The basal-plane Drude plasma energy, basal-plane product of resistivity and mean free path and minimum optical phonon frequency of crystals that contain tantalum

In the following table you will find 8 crystals that contain tantalum together with their basal-plane Drude plasma energy, basal-plane product of resistivity and mean free path and minimum optical phonon frequency. All of these numbers were calculated with PBE+D3(BJ) in VASP 6.6.1.

| crystal | structure | basal-plane Drude plasma energy (eV) | basal-plane product of resistivity and mean free path (×10⁻¹⁶ Ω m²) | min. optical phonon at Γ (cm⁻¹) |
|---|---|---|---|---|
| TaSnSe4 | P-3m1 | 3.66 | 18.539 | 24.3 |
| TaSe2 | R-3m | 5.23 | 10.735 | 153.6 |
| TaS2 | CdI2 type | 5.67 | 9.654 | 226.2 |
| TaSe2 | CdI2 type | 5.23 | 11.276 | 156.2 |
| TaS2 | R-3m | 5.69 | 9.463 | 225.2 |
| TaSnSe4 | P-6m2 | 2.69 | 21.867 | 23.4 |
| TaWSe2S2 | P-6m2 | 2.26 | 21.739 | 24.0 |
| TaTe2 | R-3m | 4.81 | 11.338 | 110.5 |

I find the highest minimum optical phonon frequency for TaS2 (CdI2 type), 226.2 cm⁻¹, and the lowest for TaSnSe4 (P-6m2), 23.4 cm⁻¹. On the whole, the minimum optical phonon frequency is lower where the basal-plane product of resistivity and mean free path is larger, though not in every case. The tendency does not hold for TaS2 (CdI2 type) and TaS2 (R-3m). The basal-plane product of resistivity and mean free path of TaS2 (CdI2 type) is 9.654 ×10⁻¹⁶ Ω m² and that of TaS2 (R-3m) is 9.463 ×10⁻¹⁶ Ω m², but the minimum optical phonon frequency of TaS2 (CdI2 type), 226.2 cm⁻¹, is higher than the 225.2 cm⁻¹ of TaS2 (R-3m).